# Point defects in crystals that contain zirconium: change in volume per atom and maximum atomic spin moment

The table lists change in volume per atom and maximum atomic spin moment for 10 point defects in crystals that contain zirconium. I calculated all values with PBE+D3(BJ) in VASP 6.6.1.

```
crystal,crystal structure,defect,change in volume (%),max. spin moment of an atom (μB)
ZrHf2Se3S3,P3m1,"V-doped, cell of 36 atoms",-1.95,1.16
ZrHf2SeS5,P3m1,12.5% V,-1.66,1.10
ZrTiS4,P-3m1,"V-doped, cell of 24 atoms",-1.39,0.99
ZrHfTi2S8,P2/m,"V-doped, cell of 24 atoms",-1.26,0.96
ZrHfSnSe6,P3m1,"As-doped, cell of 36 atoms",-1.24,0.17
ZrCl4,P2/c,"S-doped, cell of 30 atoms",-0.35,0.48
ZrSnS4,P2/m,6.25% P,-0.04,0.26
ZrO2,CdI2 type,16.7% N,0.09,0.50
ZrNCl,R-3m,"Se-doped, cell of 24 atoms",0.70,0.30
ZrTiCl6,P-31m,16.7% Se,2.79,0.05
```

Where the change in volume per atom is larger, the maximum atomic spin moment is mostly smaller. Compare ZrO2 with 16.7% N and As-doped ZrHfSnSe6. The change in volume per atom of ZrO2 with 16.7% N is larger (0.09 % against -1.24 %), but its maximum atomic spin moment, 0.50 μB, is larger than that of As-doped ZrHfSnSe6, 0.17 μB. V-doped ZrHfTi2S8 and As-doped ZrHfSnSe6 have nearly the same change in volume per atom, -1.26 % and -1.24 %, but clearly different maximum atomic spin moments: 0.96 μB and 0.17 μB. Mean maximum atomic spin moment: 0.89 μB for the 5 crystals that contain sulfur, 0.30 μB for the rest. The maximum atomic spin moment ranges from 0.05 μB for ZrTiCl6 with 16.7% Se to 1.16 μB for V-doped ZrHf2Se3S3.